# Computed band gap and volume per atom for crystals that contain oxygen

Runs in CP2K with PBE+D4 gave the band gap and volume per atom of the 9 crystals that contain oxygen listed in the table. The column for mean atomic mass came from the chemical formula alone, not from any calculation.

```
crystal,band gap (eV),mean atomic mass (u),volume per atom (Å³)
Al2O3 (R-3c),6.10,20.39,8.57
BaO (rock salt),2.02,76.66,21.51
RbKBi2O4 (C2),1.75,75.82,20.55
Bi2O3 (P-3m1),1.02,93.19,15.65
HgO (Pnma),1.01,108.29,17.03
Li4Te6CO (P-62m),0.00,68.45,22.53
Sb2Te2O (P4/nmm),0.00,102.94,26.25
Bi3Te2O (P-3m1),0.00,149.69,28.16
InBiTeO (P4/nmm),0.00,116.85,24.09
```

Crystals with a larger band gap mostly had a smaller volume per atom. BaO and Bi2O3 were one exception. Although BaO had the larger band gap (2.02 eV, against 1.02 eV for Bi2O3), its volume per atom of 21.51 Å³ was larger than the 15.65 Å³ of Bi2O3. The 4 crystals that contain tellurium had a mean band gap of 0.00 eV. The others had a mean of 2.38 eV. Calculated with PBE+D4, band gaps tend to fall below measured ones. Not all of these crystals have necessarily been made. Some exist only on paper, and the calculations did not decide the question.